Here are 9 crystals that contain platinum with their density and formation energy, calculated with revTPSS using VASP 6.6.1.

```
crystal     structure  density (g/cm³)  formation energy (eV/atom)
AlCu2Pt          P2/m            11.17                     -0.4091
PdPtS2         I4_122             8.14                     -0.2407
PtRhSi   half-Heusler            12.30                     -0.7829
PtIr             R-3m            22.14                      0.0842
PtSn        NiAs type            13.08                     -0.6212
CoPtSi   half-Heusler            11.60                     -0.5057
PtPb4            Ccce            12.68                     -0.1047
MnPt3      Cu3Au type            18.24                     -0.3736
PtSn4            Ccce             9.56                     -0.4016
```

I can't see any clear relation between the formation energy and the density in this table. PtIr has the highest density in the table, at 22.14 g/cm³, and PdPtS2 the lowest, at 8.14 g/cm³.